The table lists the lattice parameter a and density of 6 crystals of space group R3 that contain oxygen, calculated with PET-OMat-S in UPET 0.3.1.

```json
[
  {"crystal": "TiAlBi2O6", "a (Å)": 5.557, "density (g/cm³)": 8.04},
  {"crystal": "Lu2YScO6", "a (Å)": 5.647, "density (g/cm³)": 6.76},
  {"crystal": "SrMnFeSbO6", "a (Å)": 5.574, "density (g/cm³)": 5.68},
  {"crystal": "CrFe3O6", "a (Å)": 5.121, "density (g/cm³)": 4.98},
  {"crystal": "Mg2TiGeO6", "a (Å)": 5.068, "density (g/cm³)": 4.26},
  {"crystal": "MgTi2MnO6", "a (Å)": 5.149, "density (g/cm³)": 4.13}
]
```

Crystals with higher densities mostly have larger lattice parameters a as well. Compare TiAlBi2O6 and Lu2YScO6. With 8.04 g/cm³, the density of TiAlBi2O6 is higher than the 6.76 g/cm³ of Lu2YScO6, yet its lattice parameter a, 5.557 Å, is smaller than 5.647 Å. Lu2YScO6 and Mg2TiGeO6 mark the two ends of the range in lattice parameter a, with 5.647 Å and 5.068 Å.